## Computed mean nearest-neighbour distance and density for a set of crystals that contain aluminium

The following table contains calculated values of mean nearest-neighbour distance and density for 9 crystals that contain aluminium. The calculations were carried out in the unnamed plane-wave code with PBEsol. The column of mean atomic mass was not produced by the calculations. It is simply worked out from the formula.

```
crystal       structure  mean atomic mass (u)  mean nearest-neighbour distance (Å)  density (g/cm³)
Al5RhW2          P4/mmm                  75.7                               2.6899            8.523
ScAlIn4As4N2       P3m1                  71.6                               2.3100            5.304
ScAlIn2O6            R3                  39.8                               1.9859            5.851
Al5Rh2Ru3        P4/mmm                  64.4                               2.5651            8.134
Ti2AlRu3         P4/mmm                  71.0                               2.6076            8.529
ScAlAsN            P3m1                  40.2                               2.0771            3.756
AlGaPN             Pmm2                  35.4                               2.0635            3.902
AlGaCu2Se2O2         C2                  51.7                               2.0541            5.479
AlGa4SbAs2P2         Cm                  63.9                               2.4097            4.679
```

The largest mean nearest-neighbour distance in the table is found for Al5RhW2 (2.6899 Å), and the smallest mean nearest-neighbour distance for ScAlIn2O6 (1.9859 Å). As a rule, crystals with a larger mean nearest-neighbour distance are seen to have a higher mean atomic mass as well, although there are exceptions. Not all crystals follow the trend, as Al5Rh2Ru3 and ScAlIn4As4N2 show. The mean nearest-neighbour distance is larger for Al5Rh2Ru3 (2.5651 Å versus 2.3100 Å), but the mean atomic mass of Al5Rh2Ru3, 64.4 u, is lower than that of ScAlIn4As4N2, 71.6 u.